Calculations with vdW-DF-cx in SIESTA 5.4.2 give the band gaps of the 6 crystals that contain aluminium shown in the table. The crystal structures were relaxed beforehand with PBEsol. The mean atomic mass is not a result of the calculations. It follows directly from the chemical formula.

| crystal | mean atomic mass (u) | band gap (eV) |
|---|---|---|
| Al3GaO6 (R-3) | 25 | 4.8 |
| La2ScAlO6 (I4/m) | 45 | 3.5 |
| InAlN2 (R3m) | 42 | 0.7 |
| AlCu6Bi (P-6m2) | 77 | 0.0 |
| Al2TeSe (Ima2) | 65 | 0.0 |
| AlGaCo2Cu2Ru2 (P4mm) | 68 | 0.0 |

The mean atomic mass and the band gap tend to run in opposite directions: where the mean atomic mass is higher, the band gap is usually smaller. An exception: La2ScAlO6 has a higher mean atomic mass than InAlN2 (45 u and 42 u), but the band gap of La2ScAlO6, 3.5 eV, is larger than that of InAlN2, 0.7 eV.